**Table of mean nearest-neighbour distance and surface energy for films with (110) faces**

The table below lists the mean nearest-neighbour distance and surface energy of 8 films with (110) faces, calculated with PET-OMat-S in UPET.

| crystal | crystal structure | film | mean nearest-neighbour distance (Å) | surface energy (J/m²) |
|---|---|---|---|---|
| ZnSe(110) | zinc blende | 12.0 Å | 2.444 | 0.3 |
| Li2AgSn(110) | Heusler | 6.9 Å | 2.750 | 0.6 |
| HoS(110) | rock salt | 3.9 Å | 2.618 | 1.0 |
| MnPtSb(110) | half-Heusler | 6.6 Å | 2.626 | 1.0 |
| NiCu(110) | CsCl type | 11.8 Å | 2.443 | 1.8 |
| WB(110) | I4_1/amd | 6.7 Å | 2.018 | 2.3 |
| VFe(110) | CsCl type | 12.2 Å | 2.428 | 2.4 |
| Fe(110) | fcc | 10.8 Å | 2.437 | 2.6 |

Of all entries, Fe(110) has the highest surface energy, at 2.6 J/m², while ZnSe(110) has the lowest surface energy, at 0.3 J/m². Surface energy and mean nearest-neighbour distance run roughly against each other: the crystals with a higher surface energy mostly have a smaller mean nearest-neighbour distance. A counterexample is given by MnPtSb(110) and ZnSe(110). Although MnPtSb(110) has the higher surface energy (1.0 J/m² against 0.3 J/m²), a larger mean nearest-neighbour distance is obtained for it (2.626 Å against 2.444 Å).